I calculated the band gaps of 9 crystals with the wurtzite structure with PBE0 in the unnamed plane-wave code, and the table below lists the results. The mean atomic mass is not a result of the calculations. It follows directly from the formula.

| crystal | mean atomic mass (u) | band gap (eV) |
|---|---|---|
| CuI | 95.2 | 3.3 |
| InAs | 94.9 | 0.9 |
| MgTe | 76.0 | 4.0 |
| InN | 64.4 | 1.3 |
| MgSe | 51.6 | 4.3 |
| ZnO | 40.7 | 3.2 |
| AlP | 29.0 | 3.4 |
| MgS | 28.2 | 5.2 |
| BeO | 12.5 | 10.2 |

On the whole, the mean atomic mass is lower where the band gap is larger. An exception I find is MgTe, whose band gap (4.0 eV) is larger than that of ZnO (3.2 eV) while its mean atomic mass (76.0 u) is higher than that of ZnO (40.7 u). Of all entries, BeO comes out with the largest band gap (10.2 eV), while InAs has the smallest (0.9 eV).